## The maximum atomic spin moment and density of states near the Fermi level of point defects in crystals that contain cobalt

In the following table you will find 9 point defects in crystals that contain cobalt together with their maximum atomic spin moment and density of states near the Fermi level. All of these numbers were calculated with PBEsol in GPAW. Before these calculations, I relaxed the crystal structures with r2SCAN.

| crystal | crystal structure | defect | max. spin moment of an atom (μB) | DOS within 0.4 eV of the Fermi level (states/eV per atom) |
|---|---|---|---|---|
| TiCo3 | Cu3Au type | Hf-doped, cell of 32 atoms | 0.9 | 1.3 |
| TaCo4Ir | F-43m | Co vacancy, cell of 23 atoms | 1.4 | 1.3 |
| FeCo2Ge | Heusler | Sn-doped, cell of 32 atoms | 2.7 | 1.2 |
| Co | hcp | far pair of Sb dopants, cell of 36 atoms | 1.7 | 1.1 |
| FeCo | CsCl type | In-doped, cell of 32 atoms | 2.7 | 1.0 |
| BeCo | CsCl type | As-doped, cell of 32 atoms | 0.2 | 0.9 |
| In2CoAu2 | P3m1 | Ga-doped, cell of 30 atoms | 1.2 | 0.8 |
| TaCoW2 | F-43m | W vacancy (next to 4 Co and 4 W), cell of 31 atoms | 1.3 | 0.8 |
| CoSi2 | fluorite | Fe-doped, cell of 48 atoms | 2.0 | 0.4 |

If I sort the crystals by density of states near the Fermi level, the maximum atomic spin moments show no clear pattern along the list.